This table covers 6 point defects in crystals that contain oxygen. The columns give maximum gap near the Fermi level and maximum atomic spin moment, calculated with SCAN in VASP. Before these calculations, the structures had been relaxed with PBEsol.

\begin{tabular}{lrrrr}
\hline
crystal & crystal structure & defect & max. gap near the Fermi level (eV) & max. spin moment of an atom (μB) \\
\hline
K3Ta2NbB2O12 & Amm2 & O vacancy (site 4 of 7), cell of 39 atoms & 2.6 & 0.552 \\
YNbO4 & P2\_1 & Nb vacancy, cell of 23 atoms & 1.5 & 0.605 \\
Al2GaInO6 & R3 & Zn-doped, cell of 40 atoms & 3.5 & 0.096 \\
K3NaS2O8 & P-3m1 & H interstitial, cell of 29 atoms & 2.0 & 0.319 \\
Ba2HfTiO6 & Pmm2 & 16.7\% N & 1.1 & 0.586 \\
ZrO2 & P4\_2/nmc & Cl-doped, cell of 24 atoms & 3.5 & 0.342 \\
\hline
\end{tabular}

Sorted by maximum atomic spin moment, the crystals show a mostly falling maximum gap near the Fermi level. A crystal with a larger maximum atomic spin moment usually has a smaller maximum gap near the Fermi level. The O vacancy in K3Ta2NbB2O12 does not follow this. Its maximum atomic spin moment is larger than that of the H interstitial in K3NaS2O8, 0.552 μB against 0.319 μB. Yet its maximum gap near the Fermi level is larger: 2.6 eV against 2.0 eV.